Calculations with r2SCAN in VASP gave the substitution energy and maximum gap near the Fermi level shown here. The table contains 11 fluorine-doped crystals.

| crystal | crystal structure | defect | substitution energy (eV) | max. gap near the Fermi level (eV) |
|---|---|---|---|---|
| Al2SiO5 | Pnma | F-doped, cell of 32 atoms | 4.26 | 5.443 |
| BN | wurtzite | F-doped, cell of 72 atoms | 7.09 | 3.254 |
| SiO2 | P3_221 | F-doped, cell of 27 atoms | 2.74 | 2.620 |
| KClO3 | P2_1/m | F-doped, cell of 40 atoms | 3.57 | 2.430 |
| Hf3Ti3N4O6 | Amm2 | F-doped, cell of 48 atoms | 0.17 | 2.403 |
| Li3PO4 | Pmn2_1 | F-doped, cell of 32 atoms | 1.91 | 2.301 |
| YPO4 | I4_1/amd | F-doped, cell of 36 atoms | 2.12 | 2.250 |
| GeSn3O8 | Immm | F-doped, cell of 24 atoms | 0.37 | 1.184 |
| BiSbO4 | Cmmm | F-doped, cell of 24 atoms | -0.33 | 1.087 |
| Mg2ZnCdO4 | P3m1 | F-doped, cell of 32 atoms | -0.08 | 0.823 |
| TiSn3Se4S4 | Cm | F-doped, cell of 24 atoms | -2.88 | 0.349 |

Crystals with a higher substitution energy mostly have a larger maximum gap near the Fermi level as well. This is a tendency, and exceptions occur. Against the trend, the maximum gap near the Fermi level of F-doped YPO4 is smaller than that of F-doped Hf3Ti3N4O6, at 2.250 eV against 2.403 eV. This holds although the substitution energy of F-doped YPO4 is higher, at 2.12 eV against 0.17 eV. The largest maximum gap near the Fermi level in the table belongs to F-doped Al2SiO5, at 5.443 eV. The smallest belongs to F-doped TiSn3Se4S4, at 0.349 eV. The defects carry no charge. Atoms are exchanged with the pure elements in the energy calculation.